We calculated the densities of states near the Fermi level for 18 crystals that contain platinum with r2SCAN in VASP 6.6.1, and the results are listed below. The crystal structures themselves come from an earlier relaxation with PBEsol, a separate method. Unlike the other columns, the mean atomic mass is not calculated from the crystal structure but from the formula alone.

```
crystal            mean atomic mass (u)  DOS within 0.2 eV of the Fermi level (states/eV per atom)
Al5PtW2 (P4/mmm)                     87                                                      0.513
CoNi2PtSi4 (Pm)                      60                                                      0.255
NiPt3Si4 (Pm)                        95                                                      0.246
TiPtGe2 (Pmc2_1)                     97                                                      0.504
TiCo2PtSi4 (Pm)                      59                                                      0.457
Mn2Ni5Pt (P4/mmm)                    75                                                      0.471
Ni2AuPtSi4 (Pm)                      78                                                      0.363
Ni3PtRu4 (P4/mmm)                    97                                                      1.306
Co3NiPtRu5 (P4mm)                    94                                                      1.135
Al4Pt3 (C2/m)                        99                                                      0.346
Ni3PtMo4 (P4/mmm)                    94                                                      0.812
VPtSiGe (Pm)                         87                                                      0.549
PtRu3 (Imm2)                        125                                                      1.019
FeCo3Ni3Pt (P4mm)                    75                                                      0.796
PtIrSiGe (Pm)                       122                                                      0.138
Hf3PtSi4 (Pm)                       105                                                      0.312
Ni2Pt2SiGe3 (Pm)                     94                                                      0.259
HfPt (Cmcm)                         187                                                      0.413
```

The highest density of states near the Fermi level belongs to Ni3PtRu4 (1.306 states/eV per atom), and the lowest to PtIrSiGe (0.138 states/eV per atom). In this table, the density of states near the Fermi level and the mean atomic mass are not related in any clear way. Averaged over the 3 crystals that contain ruthenium, the density of states near the Fermi level is 1.153 states/eV per atom. Over all the others, it is 0.429 states/eV per atom.